### Table of formation energy and mean nearest-neighbour distance for crystals that contain yttrium

Calculations with PET-OMat-S in UPET gave the formation energy and mean nearest-neighbour distance of the 11 crystals that contain yttrium shown below.

```json
[
  {"crystal": "Y2AlGaCo8 (Cmmm)", "formation energy (eV/atom)": -0.25, "mean nearest-neighbour distance (Å)": 2.4876},
  {"crystal": "YRe2SiC (Cmcm)", "formation energy (eV/atom)": -0.48, "mean nearest-neighbour distance (Å)": 2.2110},
  {"crystal": "YAlIn2N4 (Cmmm)", "formation energy (eV/atom)": -0.52, "mean nearest-neighbour distance (Å)": 2.2138},
  {"crystal": "YPt3 (Cu3Au type)", "formation energy (eV/atom)": -1.01, "mean nearest-neighbour distance (Å)": 2.9135},
  {"crystal": "YP (CsCl type)", "formation energy (eV/atom)": -1.09, "mean nearest-neighbour distance (Å)": 3.0094},
  {"crystal": "Y3Al2InN6 (P31m)", "formation energy (eV/atom)": -1.13, "mean nearest-neighbour distance (Å)": 2.0406},
  {"crystal": "Y3CuTeSeS3 (P-6)", "formation energy (eV/atom)": -1.26, "mean nearest-neighbour distance (Å)": 2.4825},
  {"crystal": "Y4InN5 (R-3m)", "formation energy (eV/atom)": -1.39, "mean nearest-neighbour distance (Å)": 2.4267},
  {"crystal": "Y3Sc3GaN7 (R3m)", "formation energy (eV/atom)": -1.56, "mean nearest-neighbour distance (Å)": 2.3057},
  {"crystal": "YSc2AlN4 (Pmm2)", "formation energy (eV/atom)": -1.56, "mean nearest-neighbour distance (Å)": 2.2153},
  {"crystal": "K2YAuCl6 (Fm-3m)", "formation energy (eV/atom)": -1.81, "mean nearest-neighbour distance (Å)": 2.8692}
]
```

The data give no clear trend of mean nearest-neighbour distance with formation energy.